This page gathers mean nearest-neighbour distances for 12 crystals of space group P3m1. None of these numbers are measured. They come from MACE-MPA-0 calculations run in MACE. The mean atomic mass does not come out of the calculations but follows from the chemical formula.

| crystal | mean atomic mass (u) | mean nearest-neighbour distance (Å) |
|---|---|---|
| Li4SO3 | 13.5 | 1.882 |
| Al2B2AsPN2 | 26.2 | 1.792 |
| Si2Ge | 42.9 | 2.388 |
| Cu2AsCl | 59.4 | 2.317 |
| Ni7Si2Sn2 | 64.0 | 2.362 |
| YCuTeO | 74.0 | 2.281 |
| Cd2AsCl | 83.8 | 2.651 |
| SiSnPbC | 91.5 | 2.396 |
| Sr3SnSe | 92.1 | 3.229 |
| FeNi2Ir3Si3 | 92.7 | 2.350 |
| Zn5HgTe6 | 107.8 | 2.701 |
| AgInTe2 | 119.5 | 2.798 |

The mean nearest-neighbour distance ranges from 1.792 Å for Al2B2AsPN2 up to 3.229 Å for Sr3SnSe. If you compare pairs of crystals, the one with the larger mean nearest-neighbour distance mostly also has the higher mean atomic mass. The tendency does not hold for Si2Ge and YCuTeO. The mean nearest-neighbour distance of Si2Ge is 2.388 Å and that of YCuTeO is 2.281 Å, but the mean atomic mass of Si2Ge (42.9 u) is lower than that of YCuTeO (74.0 u).